We calculated the band gaps of 15 crystals of space group Cmmm that contain oxygen with LDA in GPAW 26.7.0. The table gives the values. Structural relaxation had been carried out earlier with r2SCAN, and the relaxed structures were used as given. The mean atomic mass in the table was not a result of the calculations but followed from the formula of each crystal.

```
crystal     mean atomic mass (u)  band gap (eV)
LuWO4                         70            0.0
LaWO4                         64            0.0
HfSnO4                        60            2.3
YWO4                          56            0.0
ZrHfO4                        56            3.5
HfSn3O8                       55            0.9
Ba3Ti2SnO9                    51            2.2
Sr3ZnO4                       49            1.8
ScWO4                         49            0.0
La3TiAl2O9                    44            0.0
SiGeSn2O8                     39            1.5
SiGe2SnO8                     35            1.8
VCoO4                         29            0.0
Si3SnO8                       28            3.4
TiSiO4                        23            1.0
```

With a mean atomic mass of 56 u for ZrHfO4 and 55 u for HfSn3O8, the two crystals were close in mean atomic mass, yet their band gap came out clearly apart, at 3.5 eV and 0.9 eV. Within this set, knowing the mean atomic mass of a crystal said little about its band gap.